## Computed minimum direct gaps for crystals that contain germanium

The minimum direct gaps in this table rest on calculations with r2SCAN+rVV10+SOC in the unnamed code and cover 7 crystals that contain germanium. The crystal structures come from an earlier relaxation with a different method, rVV10. The formula of each crystal fixes its mean atomic mass, so this column is not a calculated result.

| crystal | mean atomic mass (u) | minimum direct gap (eV) |
|---|---|---|
| GeSnF4 (P2_1) | 45 | 4.423 |
| Ge4NClF4 (Cm) | 42 | 2.919 |
| Ge2SeS (P2_1/m) | 64 | 1.437 |
| Y2Ge2O5 (P-3m1) | 45 | 1.107 |
| Lu2Ge2O5 (P-3m1) | 64 | 1.054 |
| In2Ge2O5 (P-3m1) | 51 | 0.601 |
| GeSnTeSe (R3m) | 99 | 0.573 |

The table shows a tendency for the minimum direct gap to be smaller when the mean atomic mass is higher. Against the trend, the minimum direct gap of Ge2SeS is larger than that of In2Ge2O5, 1.437 eV against 0.601 eV, although its mean atomic mass is higher, 64 u against 51 u. The table places GeSnF4 at the top in minimum direct gap with 4.423 eV and GeSnTeSe at the bottom with 0.573 eV.